### Results for single layers: mean nearest-neighbour distance and minimum direct gap

This table gives computed mean nearest-neighbour distance and minimum direct gap for 7 single layers. The calculations used rev-vdW-DF2 as implemented in VASP 6.6.1.

| crystal | mean nearest-neighbour distance (Å) | minimum direct gap (eV) |
|---|---|---|
| TiTe2 | 2.793 | 0.469 |
| NaSbTeSe | 2.777 | 0.549 |
| WMoBr4O4 | 2.056 | 1.053 |
| WS3 | 2.225 | 1.060 |
| ZrSe2 | 2.696 | 1.080 |
| WSeS | 2.455 | 1.754 |
| LiSbO2 | 1.990 | 2.726 |

In most cases, the crystals with a larger minimum direct gap have a smaller mean nearest-neighbour distance. ZrSe2 and WMoBr4O4 run against this trend. ZrSe2 has the larger minimum direct gap (1.080 eV against 1.053 eV). Yet its mean nearest-neighbour distance is larger (2.696 Å against 2.056 Å). The minimum direct gap barely separates WS3 (1.060 eV) from ZrSe2 (1.080 eV). The mean nearest-neighbour distance does, with 2.225 Å against 2.696 Å. At 2.726 eV, LiSbO2 shows the largest minimum direct gap of the set. TiTe2 shows the smallest, with 0.469 eV.